For 17 antimony-doped crystals, the change in volume per atom, maximum gap near the Fermi level and substitution energy were calculated with PBEsol, using the unnamed code. The results are given in the table below.

```
crystal	crystal structure	defect	change in volume (%)	max. gap near the Fermi level (eV)	substitution energy (eV)
GaAs	wurtzite	Sb-doped, cell of 48 atoms	1.0	0.367	0.576
Al2Ga3As5	R3m	Sb-doped, cell of 40 atoms	1.2	0.680	0.676
CdPb3Te4	R-3m	Sb-doped, cell of 32 atoms	0.7	0.329	0.769
SiGe	zinc blende	Sb-doped, cell of 54 atoms	0.9	0.476	0.881
Si4Ge	R-3m	Sb-doped, cell of 40 atoms	1.2	0.206	0.900
Mg2Si2AsP3	C2	Sb-doped, cell of 32 atoms	2.1	0.998	1.053
CuCSN	R3m	Sb-doped, cell of 32 atoms	3.5	1.456	1.857
Ga2S3	Cc	Sb-doped, cell of 40 atoms	1.8	1.060	2.300
ScInS2	P6_3/mmc	Sb-doped, cell of 32 atoms	1.7	0.394	2.674
Zn5Be2Se3S4	R3m	Sb-doped, cell of 42 atoms	1.1	1.002	2.747
KMgScN2	P-4m2	Sb-doped, cell of 40 atoms	4.2	1.279	2.993
Mg2ZnO3	P-3m1	Sb-doped, cell of 36 atoms	5.6	1.451	3.252
Al4SeC2S	I-4	Sb-doped, cell of 64 atoms	0.9	0.707	3.548
GaN	zinc blende	Sb-doped, cell of 32 atoms	3.6	1.080	4.427
Si2Ge3SnN8	R3m	Sb-doped, cell of 28 atoms	4.8	1.943	4.873
Al4C3	R-3m	Sb-doped, cell of 63 atoms	3.8	0.673	5.638
Mg2SiO4	spinel	Sb-doped, cell of 56 atoms	3.5	1.817	7.423
```

The change in volume per atom and the maximum gap near the Fermi level mostly move in the same direction. A crystal with a larger change in volume per atom usually also has a larger maximum gap near the Fermi level. Compare Sb-doped Al4C3 and Sb-doped Ga2S3: the change in volume per atom is larger for Sb-doped Al4C3 (3.8 % as opposed to 1.8 %), yet the maximum gap near the Fermi level of Sb-doped Al4C3 is smaller, at 0.673 eV against 1.060 eV. A further exception appears for Sb-doped Si4Ge and Sb-doped SiGe. Although the change in volume per atom of Sb-doped Si4Ge (1.2 %) is larger than that of Sb-doped SiGe (0.9 %), the maximum gap near the Fermi level of Sb-doped Si4Ge, 0.206 eV, is smaller than the 0.476 eV found for Sb-doped SiGe. Of the crystals in the table, 4 contain nitrogen. Their mean change in volume per atom is 4.0 %, while the remaining crystals average 2.0 %. The energies listed assume neutral defects and atoms exchanged with the pure elements.